## Calculated mean nearest-neighbour distance and linear thermal expansion coefficient at 300 K for crystals that contain selenium

Using VASP with LDA, mean nearest-neighbour distance and linear thermal expansion coefficient at 300 K were calculated for 20 crystals that contain selenium. The table gives the results.

| crystal | structure | mean nearest-neighbour distance (Å) | linear thermal expansion at 300 K (×10⁻⁶/K) |
|---|---|---|---|
| Zn3BeSe4 | P-43m | 2.301 | 7 |
| Pb4TeSe3 | Pm-3m | 3.070 | 19 |
| Cd3HgSe4 | P-43m | 2.612 | 2 |
| ZnBeSe2 | P-4m2 | 2.275 | 7 |
| BeSe | zinc blende | 2.205 | 7 |
| ScSe | rock salt | 2.675 | 13 |
| ZnBe3Se4 | P-43m | 2.244 | 7 |
| BaSe | rock salt | 3.258 | 13 |
| K4SeS | P4/mmm | 3.155 | 23 |
| Cd2TeSe | P-4m2 | 2.666 | 4 |
| Ba2SeS | P4/mmm | 3.193 | 12 |
| Ca2TeSe | P4/mmm | 3.014 | 15 |
| SnSe | rock salt | 2.952 | 18 |
| SrSe | rock salt | 3.067 | 13 |
| CdSe | zinc blende | 2.609 | 3 |
| CaSe | rock salt | 2.901 | 14 |
| NaYSe2 | R-3m | 2.855 | 17 |
| HgCdSe2 | P-4m2 | 2.616 | 2 |
| PbSe | rock salt | 3.025 | 17 |
| ZnSe | wurtzite | 2.416 | 7 |

Crystals with a larger linear thermal expansion coefficient at 300 K mostly have a larger mean nearest-neighbour distance as well, though not in every case. Compare NaYSe2 with Ba2SeS. The linear thermal expansion coefficient at 300 K of NaYSe2 is 17 ×10⁻⁶/K, that of Ba2SeS 12 ×10⁻⁶/K, and yet the mean nearest-neighbour distance of NaYSe2 (2.855 Å) is smaller than that of Ba2SeS (3.193 Å). Likewise for SnSe against BaSe: the linear thermal expansion coefficient at 300 K of SnSe is larger, 18 ×10⁻⁶/K against 13 ×10⁻⁶/K, yet its mean nearest-neighbour distance is smaller, 2.952 Å against 3.258 Å. Averaged over the 4 crystals that contain cadmium, the linear thermal expansion coefficient at 300 K is 3 ×10⁻⁶/K, against 13 ×10⁻⁶/K for the rest.